**Crystals with the hcp structure, calculated volume per atom, lattice parameter c and density**

We ran CHGNet 0.3.0 calculations in the chgnet package for 9 crystals with the hcp structure. The table shows the resulting volume per atom, lattice parameter c and density.

```
crystal  volume per atom (Å³)  c (Å)  density (g/cm³)
Tl                       31.5   5.76           10.763
Pd                       15.4   4.54           11.471
Sc                       24.6   5.30            3.029
Mg                       22.8   5.13            1.767
Lu                       29.9   5.65            9.732
Li                       20.6   5.04            0.559
La                       37.7   6.15            6.114
Cr                       11.9   4.29            7.240
Fe                       10.2   3.92            9.108
```

Of all entries, La has the largest volume per atom, 37.7 Å³. Fe has the smallest one, 10.2 Å³. The volume per atom and the lattice parameter c put the crystals in the same order, without exception.